Calculated lattice parameter b, density and lattice parameter a for crystals of space group Pmn2_1 that contain phosphorus

This entry gives lattice parameter b, density and lattice parameter a for 8 crystals of space group Pmn2_1 that contain phosphorus. The values come from SevenNet-l3i5 calculations in SevenNet 0.13.0.

| crystal | b (Å) | density (g/cm³) | a (Å) |
|---|---|---|---|
| Ga2SbP | 7.183 | 4.886 | 4.1004 |
| GaAlP2 | 7.777 | 3.169 | 3.8863 |
| Co2ReWP2 | 5.838 | 12.561 | 3.7373 |
| MnCo2MoP2 | 5.817 | 7.820 | 3.6151 |
| Nb2MnCrP2 | 6.221 | 7.292 | 3.5345 |
| MnFeCo2P2 | 5.757 | 7.282 | 3.5059 |
| Ni2PI | 7.026 | 6.289 | 3.3260 |
| Co2AsP | 5.362 | 7.491 | 3.2874 |

The density mostly runs against the lattice parameter b. A larger lattice parameter b tends to mean a lower density. Compare Co2ReWP2 with MnFeCo2P2. Co2ReWP2 has the larger lattice parameter b (5.838 Å against 5.757 Å), but its density is higher (12.561 g/cm³ against 7.282 g/cm³). Similar lattice parameter b does not mean similar density here. Co2ReWP2 and MnFeCo2P2 have 5.838 Å and 5.757 Å, but 12.561 g/cm³ and 7.282 g/cm³. For lattice parameter b, the top value is 7.777 Å, for GaAlP2. The bottom value is 5.362 Å, for Co2AsP. The 4 crystals that contain cobalt have a mean lattice parameter b of 5.694 Å. The others have a mean lattice parameter b of 7.052 Å.